Below are the transverse speed of sound and bulk modulus for 13 crystals that contain manganese. I computed every value with SevenNet-l3i5 in SevenNet.

| crystal | structure | transverse speed of sound (km/s) | bulk modulus (GPa) |
|---|---|---|---|
| Mn4Hg2TeSe5 | P3m1 | 1.3 | 43.28 |
| Ba2MnCdO4 | P4/mmm | 2.4 | 51.86 |
| MnCdS2 | P-3m1 | 1.5 | 71.34 |
| MnF2 | P4_2/mnm | 2.6 | 77.91 |
| Mn4ZnCdS8 | F-43m | 2.0 | 80.33 |
| MnZn3 | Cu3Au type | 1.8 | 100.64 |
| MnFeCo6 | Fm-3m | 2.9 | 141.14 |
| MnFe2Ni9 | P4/mmm | 3.0 | 171.24 |
| Mn6AlSi | Pm-3 | 3.8 | 191.54 |
| MnB2 | P6/mmm | 3.3 | 215.91 |
| VMn2 | P6_3/mmc | 3.2 | 243.05 |
| Mn2CoNi | P2/m | 3.9 | 263.18 |
| MnCo3 | P4/mmm | 3.4 | 472.78 |

Crystals with a higher transverse speed of sound mostly have a higher bulk modulus as well, though not in every case. Ba2MnCdO4 and MnZn3 do not fit the trend: transverse speed of sound 2.4 km/s against 1.8 km/s, yet bulk modulus 51.86 GPa against 100.64 GPa, so the bulk modulus of Ba2MnCdO4 is lower. The same kind of break shows up for Mn6AlSi and VMn2. With 3.8 km/s, Mn6AlSi has a higher transverse speed of sound than VMn2 with 3.2 km/s, but Mn6AlSi ends up with the lower bulk modulus, 191.54 GPa versus 243.05 GPa.